The table below gives the defect formation energy, maximum shift of a host atom and outward shift of the neighbours for 11 titanium vacancies. All values were obtained from PET-MAD-S 1.6 calculations carried out in UPET.

```
crystal    crystal structure                                              defect  defect formation energy (eV)  max. shift of a host atom (Å)  mean outward shift of neighbours (Å)
ZrTiN2                  R-3m                        Ti vacancy, cell of 27 atoms                           3.1                          0.121                                   0.1
ZrTi4N5                 C2/m          Ti vacancy (site 1 of 2), cell of 29 atoms                           3.1                          0.110                                   0.1
BaTi2PbO6               P4mm                        Ti vacancy, cell of 29 atoms                          13.4                          1.443                                   0.3
TiFe               CsCl type                        Ti vacancy, cell of 31 atoms                           4.1                          0.127                                   0.1
ZrTi2CN2                I4mm  Ti vacancy (next to 4 C and 2 N), cell of 29 atoms                           5.6                          0.166                                   0.1
HfTi7Si8                  Pm          Ti vacancy (site 2 of 7), cell of 31 atoms                           3.2                          0.136                                  -0.1
HfTi                      Cm          Ti vacancy (site 3 of 3), cell of 35 atoms                           2.0                          0.091                                   0.0
TiTaSi4                 Amm2                        Ti vacancy, cell of 29 atoms                           2.9                          0.191                                  -0.1
ZrHfTi2N4              I-4m2          Ti vacancy (site 1 of 2), cell of 31 atoms                           2.4                          0.105                                   0.1
ZrTiCN                P4/mmm                        Ti vacancy, cell of 31 atoms                           4.5                          0.190                                   0.2
ZrTi2N3                P-3m1                        Ti vacancy, cell of 23 atoms                           3.5                          0.108                                   0.1
```

In general, the maximum shift of a host atom increases with the defect formation energy, so that a higher defect formation energy mostly goes along with a larger maximum shift of a host atom. For the Ti vacancy in TiFe and the Ti vacancy in TiTaSi4 the trend is reversed: the Ti vacancy in TiFe has the higher defect formation energy of the two (4.1 eV against 2.9 eV), while its maximum shift of a host atom is smaller (0.127 Å against 0.191 Å). With a defect formation energy of 13.4 eV, the Ti vacancy in BaTi2PbO6 stands at the upper end of the range, while the Ti vacancy in HfTi, at 2.0 eV, marks the lower end.